**Results for crystals of space group Cc that contain boron, mean nearest-neighbour distance, lattice parameter c and band gap**

Below you'll find mean nearest-neighbour distance, lattice parameter c and band gap of 7 crystals of space group Cc that contain boron, as calculated with PBE in VASP.

```
crystal    mean nearest-neighbour distance (Å)  c (Å)  band gap (eV)
SrLiB3S6                                1.9795   8.13            2.9
BaLiB3S6                                1.9897   8.49            2.8
B3SbAs2                                 2.1117   6.08            1.0
B3SbP2                                  2.0065   5.83            0.9
CuPdIr2B2                               2.1431   5.49            0.0
FeNi3B3                                 1.9840   7.79            0.0
ZnPdIr2B2                               2.1891   5.56            0.0
```

In general, a larger lattice parameter c comes with a larger band gap in this table. Against the tendency, FeNi3B3 and B3SbP2 stand the other way round in band gap: FeNi3B3 has the larger lattice parameter c (7.79 Å vs. 5.83 Å), but a band gap of 0.0 eV, which is smaller than 0.9 eV.